# Computed values of mean nearest-neighbour distance, maximum zone-centre phonon frequency without LO shift and formation energy for crystals that contain tellurium

The table lists the mean nearest-neighbour distance, maximum zone-centre phonon frequency without LO shift and formation energy of 17 crystals that contain tellurium, calculated with optB88-vdW in CP2K.

| crystal | structure | mean nearest-neighbour distance (Å) | max. phonon at Γ, no LO shift (cm⁻¹) | formation energy (eV/atom) |
|---|---|---|---|---|
| SnPbTeS | P4/mmm | 3.142 | 92 | -0.420 |
| GeBiSbTe4 | R3m | 3.055 | 168 | -0.160 |
| WSn3Te8 | P-6m2 | 3.036 | 174 | 0.096 |
| Cd4Te3S | Pm-3m | 3.014 | 135 | -0.404 |
| CdTe | wurtzite | 2.880 | 138 | -0.424 |
| PdTe | rock salt | 2.834 | 133 | -0.190 |
| InAuTe2 | I-42d | 2.810 | 158 | -0.232 |
| Hf3Te5Se | R3 | 2.810 | 187 | -1.062 |
| TiMo3Te8 | P-6m2 | 2.784 | 271 | -0.322 |
| ReMoTe4 | Cm | 2.737 | 245 | 0.047 |
| Ti3Te5Se | R3 | 2.693 | 259 | -0.884 |
| TiSn3Te4S4 | C2/m | 2.686 | 303 | -0.512 |
| Cd4TeSeS2 | P4mm | 2.681 | 255 | -0.547 |
| Hf2TeSe2S | P3m1 | 2.673 | 288 | -1.405 |
| MoTeSe | P6_3mc | 2.647 | 305 | -0.403 |
| W3Te5S | Cm | 2.618 | 347 | -0.192 |
| Mo4TeSe7 | Cm | 2.589 | 320 | -0.511 |

With 347 cm⁻¹, W3Te5S has the highest maximum zone-centre phonon frequency without LO shift of all, while the maximum zone-centre phonon frequency without LO shift of SnPbTeS, 92 cm⁻¹, is the lowest in the table. The mean nearest-neighbour distance and the maximum zone-centre phonon frequency without LO shift mostly move in opposite directions: crystals with a larger mean nearest-neighbour distance usually show a lower maximum zone-centre phonon frequency without LO shift. Compare GeBiSbTe4 and PdTe: the first has the larger mean nearest-neighbour distance, 3.055 Å against 2.834 Å, but its maximum zone-centre phonon frequency without LO shift is higher, 168 cm⁻¹ against 133 cm⁻¹. The tendency also fails for WSn3Te8 and CdTe. Of the two, WSn3Te8 has the larger mean nearest-neighbour distance, at 3.036 Å against 2.880 Å, while its maximum zone-centre phonon frequency without LO shift (174 cm⁻¹) is higher than that of CdTe (138 cm⁻¹). A mean maximum zone-centre phonon frequency without LO shift of 285 cm⁻¹ is found for the 4 crystals that contain molybdenum, compared with 203 cm⁻¹ for the rest.